Calculated Fermi velocity and density of states near the Fermi level of crystals of two elements

The table holds calculated Fermi velocity and density of states near the Fermi level of 9 crystals of two elements. Method: PBEsol+D3(BJ). Program: GPAW. The crystal structures were relaxed beforehand with PBE, a different method. The mean atomic mass comes from the formula, not from the calculations.

| crystal | mean atomic mass (u) | mean Fermi velocity (×10⁵ m/s) | DOS within 0.2 eV of the Fermi level (states/eV per atom) |
|---|---|---|---|
| NaSb (zinc blende) | 72 | 3.0 | 1.99 |
| CuO (P4_2/mmc) | 40 | 3.0 | 0.55 |
| CuS (P4_2/mmc) | 48 | 6.3 | 0.39 |
| LiCu3 (I4/mmm) | 49 | 8.8 | 0.31 |
| ZnAu (NiAs type) | 131 | 10.7 | 0.26 |
| AgAu (WC type) | 152 | 12.7 | 0.30 |
| CuAu (WC type) | 130 | 13.0 | 0.27 |
| SnP (I4mm) | 75 | 13.2 | 0.26 |
| ZnCu (CsCl type) | 64 | 13.7 | 0.25 |

Sorted by density of states near the Fermi level, the crystals show a mostly falling Fermi velocity. A crystal with a higher density of states near the Fermi level usually has a lower Fermi velocity. CuAu does not follow this. Its density of states near the Fermi level is higher than that of ZnAu, 0.27 states/eV per atom against 0.26 states/eV per atom. Yet its Fermi velocity is higher: 13.0 ×10⁵ m/s against 10.7 ×10⁵ m/s.